# A table of formation energy, mean nearest-neighbour distance and density for crystals that contain hafnium

For this table we took 13 crystals that contain hafnium and ran PBE+D3(BJ) calculations in GPAW 26.7.0 to get their formation energy, mean nearest-neighbour distance and density. The mean atomic mass column came from the formulas, not from the calculations.

```
crystal     structure  formation energy (eV/atom)  mean nearest-neighbour distance (Å)  mean atomic mass (u)  density (g/cm³)
HfWS4           P-3m1                     -1.1424                                 2.48                    82            7.038
ZrHf3Se5S3       P3m1                     -1.4760                                 2.61                    93            6.653
HfPtTeSe3        P3m1                     -0.8178                                 2.63                   123            8.656
ZrHfSe6            Pm                     -1.0641                                 2.56                    93            6.739
ZrHfBr3Cl5         P1                     -1.8388                                 2.44                    69            3.883
HfTiF8             P2                     -3.4379                                 1.89                    38            4.269
HfTiBr8            P2                     -1.5285                                 2.48                    87            4.674
Hf2TiSe6          R-3                     -1.2493                                 2.60                    98            7.042
HfVSe3S            Pm                     -1.0288                                 2.48                    83            6.610
Hf2TeSe3           Cm                     -1.1993                                 2.70                   120            7.834
ZrHfTeSeS2         Pm                     -1.3824                                 2.61                    90            6.058
HfMoSe4         P-3m1                     -0.8538                                 2.60                    98            7.480
Hf3Se2S4           Cm                     -1.5791                                 2.56                    91            6.742
```

We saw mean nearest-neighbour distance follow mean atomic mass in the main, so that a higher mean atomic mass usually went with a larger mean nearest-neighbour distance. One exception was ZrHfSe6 against ZrHfTeSeS2. ZrHfSe6 had the higher mean atomic mass (93 u against 90 u), yet its mean nearest-neighbour distance was smaller, 2.56 Å against 2.61 Å. We saw the same thing again with Hf2TiSe6 and ZrHf3Se5S3. Of the two, Hf2TiSe6 had the higher mean atomic mass (98 u versus 93 u), and still it had the smaller mean nearest-neighbour distance, 2.60 Å versus 2.61 Å. Looking down the mean nearest-neighbour distance column, Hf2TeSe3 came out on top with 2.70 Å, while HfTiF8 was at the other end with 1.89 Å.